For this exercise we took 13 crystals of space group Amm2 that contain oxygen and calculated their band gaps with PBE, using SIESTA 5.4.2. The results are in the table. We did not relax the structures in this step. They had already been relaxed with PBEsol. The mean atomic mass in the table was not a result of the calculations. It followed directly from the chemical formula.

<table>
<tr><th>crystal</th><th>band gap (eV)</th><th>mean atomic mass (u)</th></tr>
<tr><td>Zr3NbO8</td><td>0.00</td><td>41</td></tr>
<tr><td>NbMoO5</td><td>0.00</td><td>38</td></tr>
<tr><td>NbWO5</td><td>0.00</td><td>51</td></tr>
<tr><td>IrWO5</td><td>0.00</td><td>65</td></tr>
<tr><td>K2TiWO6</td><td>0.26</td><td>41</td></tr>
<tr><td>TaPb2SbO6</td><td>0.58</td><td>81</td></tr>
<tr><td>TaPb2AsO6</td><td>0.80</td><td>77</td></tr>
<tr><td>TaPb2BiO6</td><td>1.56</td><td>90</td></tr>
<tr><td>ZrHfTi2O8</td><td>2.40</td><td>41</td></tr>
<tr><td>KLaZr2O6</td><td>3.19</td><td>46</td></tr>
<tr><td>Li2TaNbO6</td><td>3.33</td><td>38</td></tr>
<tr><td>Zr3SiO8</td><td>3.43</td><td>36</td></tr>
<tr><td>ZrHf3O8</td><td>4.37</td><td>63</td></tr>
</table>

In the series TaPb2AsO6 0.80 eV, TaPb2SbO6 0.58 eV, TaPb2BiO6 1.56 eV, only one element changed, each time to the next one down the same group. The band gap did not change in one direction throughout. Sorting the crystals by band gap did not put the mean atomic mass in any clear order. The mean band gap was 0.09 eV for the 3 crystals that contain tungsten and 1.97 eV for all the others.